The table below gives density of states near the Fermi level and maximum atomic spin moment for 11 point defects in crystals that contain sulfur. All values were obtained from r2SCAN calculations carried out in the unnamed plane-wave code. Prior to these calculations, the structures were relaxed with PBE+D3(BJ).

```
crystal    crystal structure                                                             defect  DOS within 0.4 eV of the Fermi level (states/eV per atom)  max. spin moment of an atom (μB)
VSnS4                   P2/m                                         Sb-doped, cell of 24 atoms                                                       0.41                               1.2
NbSbS4                 P-6m2                                         Ti-doped, cell of 24 atoms                                                       0.40                               0.4
ScVSe2S2                P3m1                                          N-doped, cell of 24 atoms                                                       0.40                               0.8
V2TeSeS2                P3m1                                                           8.33% In                                                       0.39                               1.6
V2W2Te3S5                 Cm                          S vacancy (site 2 of 5), cell of 23 atoms                                                       0.39                               0.8
LiTi3S6                P-3m1                                          V-doped, cell of 40 atoms                                                       0.33                               1.7
ZrVS4                  P-6m2  P-doped, +1% biaxial strain in the (0001) plane, cell of 24 atoms                                                       0.30                               1.1
VMoTe2S2                P3m1                                        V vacancy, cell of 23 atoms                                                       0.27                               0.6
VWS4                   P-6m2                                         Ta-doped, cell of 24 atoms                                                       0.27                               0.9
VWSeS3                  P3m1                                       Se vacancy, cell of 23 atoms                                                       0.26                               0.9
NbWS4                  P-6m2                                          V-doped, cell of 24 atoms                                                       0.22                               1.2
```

The data give no clear sign that the maximum atomic spin moment depends on the density of states near the Fermi level. Of all entries, V-doped LiTi3S6 shows the largest maximum atomic spin moment and Ti-doped NbSbS4 the smallest, at 1.7 μB and 0.4 μB respectively.